For 17 films that contain indium, the band gap, ionisation energy and electron affinity were calculated with PBEsol using SIESTA and are given below. Structural relaxation was done separately, with PBE, before these calculations.

<table>
<tr><th>crystal</th><th>crystal structure</th><th>film</th><th>band gap (eV)</th><th>ionisation energy (eV)</th><th>electron affinity (eV)</th></tr>
<tr><td>AlIn2As2N(100)</td><td>Imm2</td><td>7.7 Å</td><td>0.17</td><td>4.76</td><td>4.6</td></tr>
<tr><td>GaInSbP(11-20)</td><td>R3m</td><td>6.4 Å</td><td>0.21</td><td>4.81</td><td>4.6</td></tr>
<tr><td>Ga4InSb5(11-20)</td><td>R3m</td><td>6.7 Å</td><td>0.23</td><td>4.56</td><td>4.3</td></tr>
<tr><td>Al3InSb2P2(010)</td><td>Cm</td><td>6.3 Å</td><td>0.30</td><td>5.07</td><td>4.8</td></tr>
<tr><td>InCu3O2(0001)</td><td>R-3m</td><td>13.1 Å</td><td>0.42</td><td>4.45</td><td>4.0</td></tr>
<tr><td>In4P3N(11-20)</td><td>R3m</td><td>6.1 Å</td><td>0.57</td><td>4.96</td><td>4.4</td></tr>
<tr><td>GaInP2(11-20)</td><td>R3m</td><td>6.1 Å</td><td>0.58</td><td>5.29</td><td>4.7</td></tr>
<tr><td>Ga2In3AsP4(11-20)</td><td>R3m</td><td>6.2 Å</td><td>0.58</td><td>5.15</td><td>4.6</td></tr>
<tr><td>GaInN2(110)</td><td>I-42d</td><td>6.8 Å</td><td>0.85</td><td>5.37</td><td>4.5</td></tr>
<tr><td>Ga3InAs4(010)</td><td>Cm</td><td>10.4 Å</td><td>1.01</td><td>5.00</td><td>4.0</td></tr>
<tr><td>GaInSbAs(11-20)</td><td>P3m1</td><td>8.7 Å</td><td>1.04</td><td>4.85</td><td>3.8</td></tr>
<tr><td>Al2In3As4P(11-20)</td><td>R3m</td><td>8.4 Å</td><td>1.25</td><td>5.09</td><td>3.8</td></tr>
<tr><td>Al2GaIn2Sb5(100)</td><td>Imm2</td><td>4.5 Å</td><td>1.27</td><td>4.90</td><td>3.6</td></tr>
<tr><td>AlIn2Sb2As(11-20)</td><td>P3m1</td><td>4.5 Å</td><td>1.39</td><td>4.97</td><td>3.6</td></tr>
<tr><td>AgInTe2(11-20)</td><td>R3m</td><td>4.7 Å</td><td>1.55</td><td>5.43</td><td>3.9</td></tr>
<tr><td>In2S3(0001)</td><td>R-3c</td><td>8.9 Å</td><td>1.70</td><td>6.74</td><td>5.0</td></tr>
<tr><td>ScZnInO4(11-20)</td><td>R3m</td><td>3.4 Å</td><td>2.35</td><td>5.91</td><td>3.6</td></tr>
</table>

As a tendency, the ionisation energy is higher for the crystals with a larger band gap. The tendency fails for Al2GaIn2Sb5(100) and GaInP2(11-20). Although Al2GaIn2Sb5(100) has the larger band gap, 1.27 eV against 0.58 eV, its ionisation energy of 4.90 eV is lower than the 5.29 eV of GaInP2(11-20). Al3InSb2P2(010) and GaInSbAs(11-20) form another exception. Although GaInSbAs(11-20) has the larger band gap of the two, at 1.04 eV compared with 0.30 eV, its ionisation energy of 4.85 eV is lower than the 5.07 eV of Al3InSb2P2(010).